For 12 point defects in crystals that contain silver, the maximum shift of a host atom and defect formation energy were calculated with PBEsol in VASP 6.6.1, and the results are collected in the table.

| crystal | crystal structure | defect | max. shift of a host atom (Å) | defect formation energy (eV) |
|---|---|---|---|---|
| Mg2AgPt | P4/mmm | Mg vacancy, cell of 31 atoms | 0.100 | 2.12 |
| AgO | P4_2/mmc | H interstitial, cell of 33 atoms | 0.083 | 1.65 |
| Cu7AgO4 | P2/m | Ag interstitial, cell of 25 atoms | 1.229 | 1.63 |
| AlGaAg2Te4 | I-4 | Al interstitial, cell of 33 atoms | 2.301 | 1.58 |
| Ba2Ag2CS | P-6m2 | Li interstitial, cell of 25 atoms | 0.225 | 1.42 |
| Ag7Au | Pmm2 | Au vacancy, cell of 31 atoms | 0.049 | 1.00 |
| InAgTeS | R3m | Ag-on-Te antisite, cell of 28 atoms | 0.158 | 0.89 |
| MgAg6Cl8 | Fm-3m | Cl interstitial, cell of 31 atoms | 2.216 | 0.88 |
| CrAgS2 | R3m | Cu interstitial, cell of 29 atoms | 1.953 | 0.70 |
| InAgAu | half-Heusler | Ag-on-Au antisite, cell of 24 atoms | 0.024 | 0.54 |
| Eu2CuAgP2 | P-6m2 | Cu vacancy, cell of 23 atoms | 0.077 | 0.23 |
| Ti2Ag2SiGe | Pmn2_1 | Si-on-Ag antisite (next to 2 Ag, 3 Ge, 1 Si and 6 Ti), cell of 24 atoms | 0.154 | 0.04 |

The maximum shift of a host atom ranges from 0.024 Å for the Ag-on-Au antisite in InAgAu to 2.301 Å for the Al interstitial in AlGaAg2Te4. There is no obvious connection here between the defect formation energy and the maximum shift of a host atom. The Ag-on-Te antisite in InAgTeS and the Cl interstitial in MgAg6Cl8 have nearly the same defect formation energy (0.89 eV and 0.88 eV) but clearly different values of the maximum shift of a host atom: 0.158 Å and 2.216 Å. These are neutral defects, and the stated energies correspond to exchanging atoms with the pure elements.